Each of the 13 films that contain titanium in the table was calculated with HSE06 in VASP, and the columns give the resulting band gap and ionisation energy. These calculations start from structures relaxed with another method, PBEsol.

| crystal | crystal structure | film | band gap (eV) | ionisation energy (eV) |
|---|---|---|---|---|
| TiPtSn2Te8(110) | – | 11 Å, Ti at the surface | 0.9 | 5.38 |
| Ti2CO2(100) | I-4m2 | 9.8 Å | 0.9 | 4.68 |
| MgTiIn2N4(11-20) | P-6m2 | 8.8 Å | 1.2 | 4.86 |
| TiSiC2(11-20) | P6_3mc | 8.1 Å | 1.4 | 4.69 |
| TiSi3C4(11-20) | P3m1 | 7.8 Å | 1.6 | 5.31 |
| TiSnS4(110) | Imma | 5.0 Å | 1.6 | 6.55 |
| TiGeO4(010) | Cmmm | 9.6 Å | 2.3 | 8.56 |
| ZrTiS4(010) | P2_1/m | 3.7 Å | 2.3 | 6.94 |
| TiSiO4(100) | Cmmm | 15.6 Å | 2.5 | 8.63 |
| TiO2(100) | rutile | 11.5 Å | 3.7 | 8.68 |
| ZrTiO4(010) | P2/c | 11.0 Å | 4.4 | 6.80 |
| Sc2TiSiO7(010) | Cm | 4.3 Å | 4.8 | 6.36 |
| HfTiO4(010) | P2_1/m | 7.7 Å | 5.5 | 8.51 |

Most crystals with a larger band gap also show a higher ionisation energy, although the pattern is not strict. Sc2TiSiO7(010) has a larger band gap than TiGeO4(010) (4.8 eV against 2.3 eV), yet its ionisation energy is lower: 6.36 eV against 8.56 eV. The 7 crystals that contain oxygen have a mean band gap of 3.4 eV, the others a mean of 1.5 eV.